For 20 crystals that contain indium, the effective electron mass, volume per atom, band gap and effective hole mass were calculated with PBE+D3(BJ), using the unnamed plane-wave code, and the results are collected in the following table.

```
crystal         structure  electron mass (mₑ)  volume per atom (Å³)  band gap (eV)  hole mass (mₑ)
Ga2In2Te3S            R3m               1.093                30.096          0.438            0.34
Al6In2Te2Se3S3       P3m1               0.933                25.878          0.771            0.68
NbInS4                I-4               0.559                25.741          0.943            0.99
AlInSe2                Cm               0.327                23.868          1.165            0.34
Al2GaIn3Se3S3          Cm               0.180                25.156          1.043            0.33
Ga9In3Te2SeS9        P31m               0.165                24.478          0.838            0.31
GaIn3S4                Pm               0.155                24.935          0.808            0.28
AlGa2In3Se3S3          Cm               0.152                25.203          0.813            0.28
In2Se3               Pnma               0.131                29.588          0.814            0.62
GaIn3Se2S2             Pm               0.118                26.482          0.541            0.20
GaInSeS               R3m               0.118                25.262          0.730            0.23
In4SeS3               R3m               0.111                26.992          0.551            0.19
In6TeSe3S2             Cm               0.093                29.406          0.478            0.17
GaIn3Se3S            P3m1               0.086                27.305          0.401            0.15
In4TeSe2S              Pm               0.083                30.085          0.324            0.19
GaInSe2             P-3m1               0.082                26.929          0.419            0.14
Ga3In3TeSe5            Cm               0.081                27.753          0.433            0.14
GaIn2Se3               P1               0.079                27.626          0.430            0.14
In8TeSe6S             R3m               0.076                29.744          0.338            0.13
GaIn3Se4               Pm               0.071                27.993          0.309            0.11
```

The table shows a broad inverse tendency: where the band gap is larger, the volume per atom is usually smaller. In2Se3 departs from this tendency. Its band gap is larger than that of GaInSe2 (0.814 eV against 0.419 eV), yet its volume per atom is larger (29.588 Å³ against 26.929 Å³).